**Gap between filled and empty levels and maximum shift of a host atom of point defects in crystals that contain nitrogen**

Calculations with GFN1-xTB in tblite gave the gap between filled and empty levels and maximum shift of a host atom of 8 point defects in crystals that contain nitrogen. The table below shows the results.

```
crystal  crystal structure                                           defect  gap between filled and empty levels (eV)  max. shift of a host atom (Å)
AlB7N8                  Cm                Li interstitial, cell of 49 atoms                                     0.000                          0.213
B3PN2                   Cm  P-on-N antisite (site 4 of 4), cell of 36 atoms                                     2.626                          0.275
B6P5N                   Cm        B vacancy (site 2 of 4), cell of 35 atoms                                     0.000                          0.309
Si5SnN8               R-3m                 O interstitial, cell of 29 atoms                                     1.626                          0.515
Si2GeN4               Imma       Si vacancy (4-fold site), cell of 27 atoms                                     0.000                          0.583
BN                wurtzite                 O interstitial, cell of 37 atoms                                     8.000                          0.610
B6PN5                 P31m                 O interstitial, cell of 37 atoms                                     2.933                          0.654
B2PN                   R3m                 H interstitial, cell of 29 atoms                                     0.000                          0.672
```

The maximum shift of a host atom does not follow the gap between filled and empty levels in any clear way here.